### Distance to the site's neighbours and change in volume per atom for a set of point defects in crystals that contain germanium

The table below lists distance to the site's neighbours and change in volume per atom for 9 point defects in crystals that contain germanium. All values were calculated with GFN1-xTB in tblite.

```
crystal,crystal structure,defect,mean distance to neighbours (Å),change in volume (%)
SiGe2Sn,P-4m2,25% B,2.1377,-9.10
Ge3Sn,P3m1,11.1% P,2.4668,-1.28
Si3Ge4Sn,P3m1,"Ga-doped, cell of 32 atoms",2.4980,-1.07
Si5Ge6Sn,P-4m2,20% Al,2.5053,1.61
Si4Ge3Sn,Cm,"Ga-doped, cell of 32 atoms",2.5227,-0.25
SiGe4,R-3m,"Ga-doped, cell of 30 atoms",2.5345,0.42
Si3Ge3Sn2,R3m,16.7% Ga,2.6337,0.80
SiGe,P2_1/m,"Bi-doped, −1.2% biaxial strain in the (001) plane, cell of 32 atoms",2.6771,1.72
SiGe3,P3m1,"In-doped, cell of 36 atoms",2.7069,0.33
```

Crystals with a larger distance to the site's neighbours tend to have a larger change in volume per atom as well. For In-doped SiGe3 and Si5Ge6Sn with 20% Al the pattern is reversed: In-doped SiGe3 leads in distance to the site's neighbours (2.7069 Å against 2.5053 Å), yet its change in volume per atom is smaller (0.33 % against 1.61 %). The change in volume per atom is largest for Bi-doped SiGe (1.72 %) and smallest for SiGe2Sn with 25% B (-9.10 %).